# Computed mean nearest-neighbour distance, formation energy and density for crystals that contain mercury

This table lists 12 crystals that contain mercury. For each one it gives the mean nearest-neighbour distance, formation energy and density. All values were calculated with PET-OMat-S+D3(BJ) in UPET.

\begin{tabular}{lrrr}
\hline
crystal & mean nearest-neighbour distance (Å) & formation energy (eV/atom) & density (g/cm³) \\
\hline
MgCd2HgTe2S2 (Cm) & 2.62 & -0.54 & 5.47 \\
Mg3Zn2CdHg2Te8 (C2) & 2.70 & -0.46 & 5.57 \\
MgCdHg2SeS3 (Pm) & 2.51 & -0.60 & 5.77 \\
Cd3HgSe4 (Pm) & 2.66 & -0.45 & 6.12 \\
Cd4HgTe5 (Imm2) & 2.83 & -0.30 & 6.14 \\
Cu2HgSiTe4 (Ama2) & 2.58 & -0.01 & 6.54 \\
CdHgTeSe (Pmm2) & 2.72 & -0.27 & 6.74 \\
CdHg3S4 (P3m1) & 2.56 & -0.31 & 6.79 \\
TlAgHg2Te4 (I-42m) & 2.80 & -0.06 & 7.26 \\
Hg4TeS3 (P-4m2) & 2.61 & -0.15 & 7.58 \\
Hg3Te2Se (I-4m2) & 2.77 & -0.10 & 7.79 \\
Hg5TeSe4 (I-4m2) & 2.70 & -0.14 & 7.84 \\
\hline
\end{tabular}

Put the density next to the formation energy. Mostly, when one goes up, so does the other. Here's an exception. The density of Hg4TeS3, 7.58 g/cm³, is higher than the 6.54 g/cm³ of Cu2HgSiTe4. Even so, the formation energy of Hg4TeS3 is lower: -0.15 eV/atom, where Cu2HgSiTe4 has -0.01 eV/atom. The density runs from 5.47 g/cm³ for MgCd2HgTe2S2 up to 7.84 g/cm³ for Hg5TeSe4.